# Computed Debye temperature, lattice parameter a, longitudinal speed of sound and Young's modulus for crystals of space group Pmm2

Listed below are 13 crystals of space group Pmm2 together with their Debye temperature, lattice parameter a, longitudinal speed of sound and Young's modulus, as calculated with GFN1-xTB using tblite 0.8.0.

```
crystal,elastic Debye temperature (K),a (Å),longitudinal speed of sound (km/s),Young's modulus (GPa)
Si3SnC4,749,3.18,8.86,293.65
Si3PbC4,636,3.25,7.62,279.69
HfTi3C2N2,604,3.08,6.97,305.30
Al5GaAsP5,427,3.94,6.50,92.37
Al5GaAs3P3,377,3.95,5.82,86.19
Al4As3P,353,3.94,5.59,79.71
Al4As3N,352,3.82,5.33,79.32
Al5BAs6,342,3.82,5.37,84.09
AlGaIn2P4,318,4.07,5.32,77.96
GaAl3As4,307,3.98,4.93,74.06
GaIn5BiP5,215,4.27,4.18,51.50
In2AsP,212,4.26,4.07,50.27
In4As3P,187,4.28,3.78,41.86
```

A crystal with a higher longitudinal speed of sound usually also has a higher Debye temperature, with some exceptions. Al5BAs6 and Al4As3N run against this tendency. Al5BAs6 has the higher longitudinal speed of sound of the two (5.37 km/s and 5.33 km/s), while its Debye temperature is lower (342 K and 352 K). The Debye temperature ranges from 187 K for In4As3P to 749 K for Si3SnC4. The 3 crystals that contain carbon have a mean Debye temperature of 663 K, while the others average 309 K.